## Table of densities of states near the Fermi level for crystals of space group P4/mmm that contain oxygen

We calculated densities of states near the Fermi level for 10 crystals of space group P4/mmm that contain oxygen. The method was r2SCAN. The program was VASP. The results are listed below. The input structures had been relaxed with LDA. The column of mean atomic mass comes from the chemical formula alone.

| crystal | DOS within 0.2 eV of the Fermi level (states/eV per atom) | mean atomic mass (u) |
|---|---|---|
| Ba6ZrSnO2 | 1.12 | 106.59 |
| TaPb2BiO6 | 0.20 | 90.03 |
| TiRuPb2O6 | 0.37 | 65.93 |
| TiNbPb2O6 | 0.22 | 65.12 |
| TiMnPb2O6 | 0.09 | 61.32 |
| Ba2TaFeO6 | 0.14 | 60.74 |
| Sr2HfNbO6 | 0.26 | 54.26 |
| Ba2TiRuO6 | 0.39 | 51.96 |
| Sr2ZrNbO6 | 0.24 | 45.54 |
| SrZrFe2O6 | 0.35 | 38.65 |

The densities of states near the Fermi level and the mean atomic masses in this table are not clearly related. The density of states near the Fermi level ranges from 0.09 states/eV per atom for TiMnPb2O6 to 1.12 states/eV per atom for Ba6ZrSnO2. For the 3 crystals that contain zirconium, the density of states near the Fermi level averages 0.57 states/eV per atom. For all others it averages 0.24 states/eV per atom. The data do not establish that all of these crystals can be made. A number of them have only been calculated.